The table below lists distance to the site's neighbours, change in volume per atom and maximum atomic spin moment for 6 point defects in crystals that contain phosphorus. All values were calculated with PBEsol in VASP.

| crystal | crystal structure | defect | mean distance to neighbours (Å) | change in volume (%) | max. spin moment of an atom (μB) |
|---|---|---|---|---|---|
| GdP | rock salt | 6.25% S | 2.8432 | −0.34 | 6.799 |
| Fe2P | P-62m | 8.33% Ni | 2.6515 | −0.04 | 2.143 |
| MnP2O6 | P-31m | Cl-doped, cell of 27 atoms | 2.2313 | 5.56 | 4.489 |
| RbSn2P3O12 | R-3 | In-doped, cell of 36 atoms | 2.1305 | 2.10 | 0.060 |
| LiVPO5 | Pnma | Mg-doped, cell of 32 atoms | 2.0792 | 0.26 | 1.229 |
| BPO4 | I-4 | 12.5% Zn | 1.8696 | 3.78 | 0.128 |

The distance to the site's neighbours of GdP with 6.25% S is the largest here, 2.8432 Å. The distance to the site's neighbours of BPO4 with 12.5% Zn is the smallest, 1.8696 Å. Crystals with a larger distance to the site's neighbours mostly have a larger maximum atomic spin moment as well. It is a tendency, not a strict rule. Compare Fe2P with 8.33% Ni with Cl-doped MnP2O6. Fe2P with 8.33% Ni has the larger distance to the site's neighbours of the two, 2.6515 Å against 2.2313 Å. Its maximum atomic spin moment is still smaller, 2.143 μB against 4.489 μB.